Using PBE0@PBE in GPAW 26.7.0, we calculated the minimum direct gap, electron affinity and ionisation energy of 8 films that contain niobium, and the results are collected in the table below. The crystal structures had already been relaxed with PBEsol before these calculations were made.

| crystal | crystal structure | film | minimum direct gap (eV) | electron affinity (eV) | ionisation energy (eV) |
|---|---|---|---|---|---|
| Nb2O5(100) | Pmmn | 9.5 Å | 4.870 | 3.141 | 7.9 |
| NbNO(001) | P2_1/c | 7.6 Å | 3.711 | 4.223 | 7.9 |
| LiNbO3(11-20) | R3c | 5.1 Å | 6.219 | 1.675 | 7.9 |
| LaNbO4(001) | I4_1/a | 5.7 Å | 6.977 | 1.351 | 8.3 |
| Li2TaNbO6(11-20) | R-3 | 5.2 Å | 6.056 | 2.433 | 8.5 |
| NaNbO3(11-20) | R3c | 8.2 Å | 5.482 | 3.269 | 8.7 |
| YNbO4(001) | P2/c | 7.9 Å | 6.442 | 2.450 | 8.8 |
| NbPO5(100) | P4/nmm | 16.1 Å | 5.396 | 4.126 | 9.3 |

Of all the crystals here, NbNO(001) has the largest electron affinity, at 4.223 eV, and LaNbO4(001) the smallest electron affinity, at 1.351 eV. Where the minimum direct gap is larger, the electron affinity is usually smaller. The trend is not without exceptions. The minimum direct gap of NaNbO3(11-20) is larger than that of Nb2O5(100), 5.482 eV compared with 4.870 eV, but the electron affinity of NaNbO3(11-20) is larger: 3.269 eV against 3.141 eV.